**Crystals of space group P3m1 and their computed density, shear modulus and bulk modulus**

We calculated density, shear modulus and bulk modulus for 13 crystals of space group P3m1. The method was PET-OMat-S+D3(BJ), and the program was UPET.

| crystal | density (g/cm³) | shear modulus (GPa) | bulk modulus (GPa) |
|---|---|---|---|
| Zn6Te2Se3S | 5.3 | 24 | 58.3 |
| AlGa2In3P6 | 4.2 | 37 | 71.8 |
| B2SbAs | 5.7 | 97 | 115.7 |
| Si3SnC4 | 4.5 | 144 | 181.9 |
| Zn3HgTe4 | 6.3 | 18 | 45.2 |
| Zn3Te2Se | 5.6 | 23 | 52.1 |
| Cd3Te2Se | 5.7 | 13 | 42.4 |
| Al2GaSbAs2 | 4.4 | 34 | 62.2 |
| Ga4Te3S | 5.2 | 16 | 25.0 |
| Mg2TeS | 3.2 | 13 | 44.9 |
| TiSn3SeS7 | 4.4 | 20 | 38.0 |
| In2TeSe | 5.6 | 14 | 26.8 |
| LuY2Ni3Sb3 | 8.1 | 70 | 106.4 |

No clear pattern links the density to the bulk modulus in this set. LuY2Ni3Sb3 has the highest density in the table, at 8.1 g/cm³. Mg2TeS has the lowest, at 3.2 g/cm³. Consider B2SbAs and In2TeSe. Their density is almost equal, at 5.7 g/cm³ and 5.6 g/cm³. Their bulk modulus is not, at 115.7 GPa and 26.8 GPa.